Listed below are the density, formation energy, lattice parameter b and lattice parameter a of 6 crystals of space group Pnma that contain carbon. All values were obtained from calculations with PET-OMat-S in UPET.

```
crystal  density (g/cm³)  formation energy (eV/atom)  b (Å)  a (Å)
Co3C                8.60                       0.103   6.69   4.93
Cr3C                7.18                      -0.126   6.62   5.19
Mo3C                9.69                       0.007   7.26   5.65
Fe3C                7.90                       0.024   6.70   5.02
Mn3C                7.99                      -0.168   6.69   4.94
W3C                17.74                       0.166   7.41   5.61
```

In this set, the lattice parameter b is largest for W3C and smallest for Cr3C, with values of 7.41 Å and 6.62 Å. A larger lattice parameter b tends to go with a higher density in this table. An exception is found in Fe3C and Co3C: Fe3C has the larger lattice parameter b of the two (6.70 Å against 6.69 Å), yet its density is lower than that of Co3C (7.90 g/cm³ against 8.60 g/cm³). Along Cr3C 6.62 Å, Mo3C 7.26 Å, W3C 7.41 Å, where only one element moves down its group, each step is accompanied by a rise in the lattice parameter b.